# The Fermi velocity and density of states near the Fermi level of crystals that contain palladium

Calculations with LDA (VWN) in FLEUR MaX-R8.1 give the Fermi velocity and density of states near the Fermi level of 8 crystals that contain palladium, collected in the table. All structures had been relaxed with LDA prior to these calculations. Mean atomic masses follow from the composition and are not outputs of the calculations.

| crystal | structure | mean Fermi velocity (×10⁵ m/s) | DOS within 0.2 eV of the Fermi level (states/eV per atom) | mean atomic mass (u) |
|---|---|---|---|---|
| InAgAuPd | F-43m | 11.7 | 0.32 | 131.5 |
| NiPdSi2 | P4mm | 6.5 | 0.27 | 55.3 |
| Mn2AuPd | Heusler | 5.3 | 0.69 | 103.3 |
| Al2AuPd | Heusler | 12.5 | 0.21 | 89.3 |
| PdGeAs | half-Heusler | 7.3 | 0.53 | 84.7 |
| Au2PdPt | P-6m2 | 6.3 | 0.55 | 173.9 |
| Li2AuPd | Heusler | 10.9 | 0.22 | 79.3 |
| FePd | CsCl type | 2.8 | 1.51 | 81.1 |

- In most cases, the density of states near the Fermi level is lower where the Fermi velocity is higher.
- The trend does not hold for InAgAuPd and NiPdSi2. Although the Fermi velocity of InAgAuPd is higher (11.7 ×10⁵ m/s versus 6.5 ×10⁵ m/s), its density of states near the Fermi level, 0.32 states/eV per atom, is higher than that of NiPdSi2, 0.27 states/eV per atom.
- The mean Fermi velocity is 9.3 ×10⁵ m/s among the 5 crystals that contain gold and 5.5 ×10⁵ m/s among the others.
- At the extremes of Fermi velocity lie Al2AuPd, with 12.5 ×10⁵ m/s, and FePd, with 2.8 ×10⁵ m/s.